### Band gap, effective hole mass and volume per atom for crystals of four elements, as calculated

For 11 crystals of four elements, the table gives the band gap, effective hole mass and volume per atom. These are calculated values, obtained with r2SCAN in VASP. The mean atomic mass is not a result of the calculations. It follows directly from the formula of each crystal.

| crystal | structure | band gap (eV) | hole mass (mₑ) | mean atomic mass (u) | volume per atom (Å³) |
|---|---|---|---|---|---|
| Mg2Hg3Te4Se | Imm2 | 0.50 | 0.14 | 123.98 | 33.6 |
| AlGa5Sb4As2 | Cm | 0.38 | 0.08 | 84.37 | 26.8 |
| AlGa5SbAs5 | P2 | 0.83 | 0.15 | 72.66 | 23.7 |
| Rb4Ni3Pd3S8 | C2 | 1.14 | 2.55 | 60.76 | 23.7 |
| CaTiPb2O6 | P4mm | 0.94 | 0.75 | 59.83 | 14.1 |
| Sc4ZnAs4S | R3m | 1.56 | 2.14 | 57.70 | 26.7 |
| Sr2Zr3SnO9 | P4/mmm | 3.19 | 1.65 | 47.44 | 14.3 |
| GaBAsP | Pmm2 | 0.47 | 0.22 | 46.61 | 16.8 |
| KYSn2O6 | P4/mmm | 2.33 | 1.62 | 46.14 | 13.0 |
| Zn3GaInO6 | R3m | 0.87 | 0.85 | 43.33 | 12.2 |
| Mg3Zn3Ga4N8 | C2 | 1.50 | 0.50 | 36.67 | 11.7 |

- The effective hole mass ranges from 0.08 mₑ for AlGa5Sb4As2 up to 2.55 mₑ for Rb4Ni3Pd3S8.
- On the whole, the band gap is larger where the effective hole mass is larger, although this is a tendency and not a strict rule.
- Rb4Ni3Pd3S8 and KYSn2O6 go against this. Although Rb4Ni3Pd3S8 has the larger effective hole mass of the two (2.55 mₑ and 1.62 mₑ), its band gap of 1.14 eV is smaller than the 2.33 eV of KYSn2O6.